All values in the table are calculated results: the heat capacity at 300 K, minimum optical phonon frequency and Fermi velocity of 11 crystals of space group Cmcm, obtained with PBEsol in VASP 6.6.1.

```
crystal  isobaric heat capacity at 300 K (J/(K·mol of atoms))  min. optical phonon at Γ (cm⁻¹)  mean Fermi velocity (×10⁵ m/s)
YGa                                                     24.95                               98                             3.0
TiSi                                                    21.41                              190                             3.4
SrPd                                                    25.07                               82                             3.5
CaSi                                                    23.46                              151                             3.7
BaPb                                                    25.52                               41                             3.8
ScSi                                                    22.44                              187                             4.3
HfAl                                                    23.45                               88                             4.7
ZrSi                                                    22.21                              162                             4.9
LaPd                                                    25.49                               68                             5.0
NbSi                                                    22.15                              185                             5.1
HfSi                                                    22.40                              118                             5.4
```

The heat capacity at 300 K ranges from 21.41 J/(K·mol of atoms) for TiSi up to 25.52 J/(K·mol of atoms) for BaPb. When we compare the heat capacity at 300 K with the minimum optical phonon frequency, we see that a higher heat capacity at 300 K usually comes with a lower minimum optical phonon frequency. ScSi and ZrSi depart from this pattern. The heat capacity at 300 K is higher for ScSi (22.44 J/(K·mol of atoms)) than for ZrSi (22.21 J/(K·mol of atoms)), yet the minimum optical phonon frequency of ScSi, at 187 cm⁻¹, is higher than the 162 cm⁻¹ found for ZrSi. Although CaSi and HfAl are very close in heat capacity at 300 K, at 23.46 J/(K·mol of atoms) and 23.45 J/(K·mol of atoms), their minimum optical phonon frequencies of 151 cm⁻¹ and 88 cm⁻¹ are far apart. For the 6 crystals in the table that contain silicon, the mean heat capacity at 300 K comes to 22.34 J/(K·mol of atoms). For all the others it is 24.90 J/(K·mol of atoms). We can follow a single element down its group in TiSi 21.41 J/(K·mol of atoms), ZrSi 22.21 J/(K·mol of atoms), HfSi 22.40 J/(K·mol of atoms). The heat capacity at 300 K increases at each step.